**A comparison of Poisson's ratio and density in crystals of space group Pm**

Listed below are the Poisson's ratio and density of 9 crystals of space group Pm, as obtained from calculations at the PET-OMat-S level with UPET.

```
crystal      Poisson's ratio  density (g/cm³)
GaB3Sb2AsP              0.23            5.313
Zr5HfC2N4               0.24            7.993
Co6NiPd                 0.27            9.366
Zn6Te3Se2S              0.29            5.168
Hf4Ti3IrSi8             0.29            8.323
Ni2Ir2SiGe3             0.30           10.752
Co2PdRuGe4              0.32            8.748
CoNi2Cu4Ir              0.32           10.884
TaNi6Ir2Si3             0.38           11.227
```

TaNi6Ir2Si3 shows the highest density in the set, 11.227 g/cm³, while the lowest density, 5.168 g/cm³, is found for Zn6Te3Se2S. A positive relation between density and Poisson's ratio is apparent. Crystals whose density is higher generally have a higher Poisson's ratio, though not in every case.

One departure from the trend concerns Zr5HfC2N4 and Zn6Te3Se2S. With 7.993 g/cm³ against 5.168 g/cm³, Zr5HfC2N4 has the higher density, but its Poisson's ratio (0.24) is lower than that of Zn6Te3Se2S (0.29). The mean density is 10.557 g/cm³ for the 4 entries that contain nickel and 7.109 g/cm³ for all other entries.